This table holds 6 crystals of space group P6/mmm. Each row gives the mean nearest-neighbour distance, density and effective electron mass, calculated with PBE in VASP.

\begin{tabular}{lrrr}
\hline
crystal & mean nearest-neighbour distance (Å) & density (g/cm³) & electron mass (mₑ) \\
\hline
KAs4IO6 & 2.1117 & 3.90 & 0.376 \\
WO3 & 1.9187 & 6.25 & 0.257 \\
Cs2Zn3TeN2 & 2.5045 & 4.07 & 0.211 \\
LaH2Cl & 2.5027 & 3.48 & 0.835 \\
Cs2Zn3SeN2 & 2.4938 & 3.80 & 0.227 \\
YH2Cl & 2.3269 & 3.10 & 0.655 \\
\hline
\end{tabular}

The density and the effective electron mass tend to move in opposite directions. A higher density usually goes with a smaller effective electron mass. An exception is KAs4IO6 against Cs2Zn3SeN2: KAs4IO6 has the higher density of the two (3.90 g/cm³ against 3.80 g/cm³), yet its effective electron mass of 0.376 mₑ is larger than that of Cs2Zn3SeN2 (0.227 mₑ). At the top of the effective electron mass scale stands LaH2Cl, with 0.835 mₑ. At the bottom stands Cs2Zn3TeN2, with 0.211 mₑ.